The table below lists the minimum direct gaps of 8 crystals of space group Pnnm, calculated with GLLB-SC in GPAW. The crystal structures were relaxed beforehand with PBEsol. Note on the mean atomic mass: it follows from the composition and is not an output of the calculations.

| crystal | mean atomic mass (u) | minimum direct gap (eV) |
|---|---|---|
| OsSb2 | 145 | 0.97 |
| OsSe2 | 116 | 1.32 |
| OsAs2 | 113 | 1.50 |
| RuSe2 | 86 | 1.73 |
| FeAs2 | 69 | 0.98 |
| CdCl2 | 61 | 4.91 |
| FeS2 | 40 | 2.21 |
| CaCl2 | 37 | 9.73 |

Crystals with a higher mean atomic mass generally have a smaller minimum direct gap, although the trend is not without exceptions. For OsAs2 and FeAs2 the pattern is reversed: OsAs2 has the higher mean atomic mass (113 u vs 69 u) but the larger minimum direct gap (1.50 eV vs 0.98 eV).